Computed elastic constant C11, volume per atom and elastic constant C12 in crystals that contain silicon

Calculations with PET-OMat-S, performed in UPET, provide the elastic constant C11, volume per atom and elastic constant C12 of the 7 crystals that contain silicon gathered in the following table.

```
crystal        structure  C11 (GPa)  volume per atom (Å³)  C12 (GPa)
Si2Ge3Sn2C           R3m       67.0                 22.59         58
HfSiGe2            P-4m2       74.1                 25.05         35
Ti3CoSi8           Pm-3m      140.2                 16.41         87
Co2Pt2SiGe         P-6m2      187.2                 13.45        320
Ti2CdSiO6          P-3m1      198.6                 11.74        146
VCo2Si           Heusler      218.0                 11.40        228
RuWSi       half-Heusler      299.7                 16.49        206
```

The largest volume per atom in the table belongs to HfSiGe2 (25.05 Å³), and the smallest to VCo2Si (11.40 Å³). Crystals with a larger volume per atom tend to have a lower elastic constant C12.

An example of an exception is provided by Co2Pt2SiGe and Ti2CdSiO6. The volume per atom is larger for Co2Pt2SiGe (13.45 Å³) than for Ti2CdSiO6 (11.74 Å³), but the elastic constant C12 is higher for Co2Pt2SiGe, at 320 GPa against 146 GPa. Averaged over the 3 crystals that contain germanium, the volume per atom is 20.36 Å³, while the remaining crystals average 14.01 Å³. With volumes per atom of 16.41 Å³ and 16.49 Å³, Ti3CoSi8 and RuWSi are almost alike in this respect, but their elastic constants C12, 87 GPa and 206 GPa, are clearly apart.